### Band gaps across crystals of space group P6_3/mmc

We calculated band gaps for 8 crystals of space group P6_3/mmc with GLLB-SC, using GPAW 26.7.0. The table gives the results. The crystal structures were relaxed beforehand with rVV10. The mean atomic mass column follows directly from each formula and was not calculated.

| crystal | mean atomic mass (u) | band gap (eV) |
|---|---|---|
| WTe2 | 146.35 | 1.19 |
| MoTe2 | 117.05 | 1.17 |
| WSe2 | 113.93 | 1.53 |
| MoSe2 | 84.63 | 1.35 |
| WS2 | 82.65 | 1.54 |
| MoS2 | 53.36 | 1.36 |
| GaN | 41.87 | 2.76 |
| BN | 12.41 | 6.47 |

Where the mean atomic mass is higher, the band gap is mostly smaller. An exception: the mean atomic mass of WTe2 is higher than that of MoTe2 (146.35 u against 117.05 u), whereas its band gap is larger (1.19 eV against 1.17 eV).